In this section I turn to 13 crystals that contain selenium. Their formation energy and mean nearest-neighbour distance, as listed below, come from calculations with PBE+D3(BJ) that I carried out in GPAW. Note that only the mean atomic mass is not calculated here: it is determined by the formula.

\begin{tabular}{lrrrr}
\hline
crystal & structure & mean atomic mass (u) & formation energy (eV/atom) & mean nearest-neighbour distance (Å) \\
\hline
V2Mo2SeS7 & P3m1 & 49.76 & -0.9678 & 2.3824 \\
Mo4SeS7 & Cm & 57.27 & -0.9756 & 2.4087 \\
Mo2SeS3 & Pmn2\_1 & 61.18 & -0.9344 & 2.4194 \\
Ga5InSe4S2 & Cm & 70.29 & -0.5955 & 2.4317 \\
GeSeS & P2\_1/m & 61.22 & -0.2589 & 2.4618 \\
W3MoSe6S2 & P3m1 & 98.78 & -0.6868 & 2.4912 \\
Re2Mo2TeSe5S2 & P3m1 & 95.91 & -0.4056 & 2.4955 \\
VPtTe2Se2 & Cm & 109.86 & -0.4165 & 2.5159 \\
TiSn2Se2S4 & Cm & 63.50 & -0.7128 & 2.5197 \\
AlGaIn2Se3S & P3m1 & 74.41 & -0.5489 & 2.5344 \\
VSnSe4 & P2/m & 80.92 & -0.4500 & 2.5393 \\
Sc3BiTe5Se & Cm & 106.08 & -0.8999 & 2.8095 \\
Bi3SbSe6 & R-3m & 122.25 & -0.3640 & 2.8655 \\
\hline
\end{tabular}

Of the crystals in the table, Bi3SbSe6 has the largest mean nearest-neighbour distance, 2.8655 Å, and V2Mo2SeS7 the smallest, 2.3824 Å. There is a tendency, though not a strict one, for the mean atomic mass to increase with the mean nearest-neighbour distance. A counterexample: TiSn2Se2S4 (mean nearest-neighbour distance 2.5197 Å, mean atomic mass 63.50 u) and W3MoSe6S2 (mean nearest-neighbour distance 2.4912 Å, mean atomic mass 98.78 u). The mean nearest-neighbour distance of TiSn2Se2S4 is larger, yet its mean atomic mass is lower. I find another exception in VSnSe4 and VPtTe2Se2. With a mean nearest-neighbour distance of 2.5393 Å, VSnSe4 exceeds VPtTe2Se2 (2.5159 Å), but the mean atomic mass of VSnSe4, 80.92 u, is lower than the 109.86 u found for VPtTe2Se2. With a mean nearest-neighbour distance of 2.5159 Å, VPtTe2Se2 is very close to AlGaIn2Se3S at 2.5344 Å. The mean atomic mass, on the other hand, is 109.86 u for VPtTe2Se2 and 74.41 u for AlGaIn2Se3S. Whether all of these crystals can be synthesised is not something these calculations reveal, and some of them exist only on paper.